### Films with (010) faces: minimum direct gap, mean nearest-neighbour distance and surface energy

The following table collects calculated values of the minimum direct gap, mean nearest-neighbour distance and surface energy for 8 films with (010) faces. Each value was obtained with PBEsol, as implemented in VASP.

```
crystal          crystal structure    film  minimum direct gap (eV)  mean nearest-neighbour distance (Å)  surface energy (J/m²)
MgZn3O4(010)                    Cm   4.9 Å                    1.870                                1.899                   1.19
MgZnO2(010)                   Pmmn   4.2 Å                    2.264                                2.107                   0.87
Al2GaInP4(010)                  Cm   9.8 Å                    1.265                                2.364                   0.86
AlGa2As2P(010)                Imm2  17.8 Å                    1.390                                2.386                   0.68
Al2GaSb2As(010)               Imm2  12.7 Å                    0.661                                2.530                   0.65
In6Sb2AsP3(010)                 Cm  19.5 Å                    0.330                                2.594                   0.46
Na2CdSnSe4(010)               C2/m   6.0 Å                    0.686                                2.648                   0.44
RbInBr4(010)                P2_1/c   7.2 Å                    2.618                                2.667                   0.03
```

The order by surface energy is the exact reverse of the order by mean nearest-neighbour distance, without exception. The mean surface energy is 0.45 J/m² for the 3 crystals that contain indium. It is 0.77 J/m² for all other crystals in the table.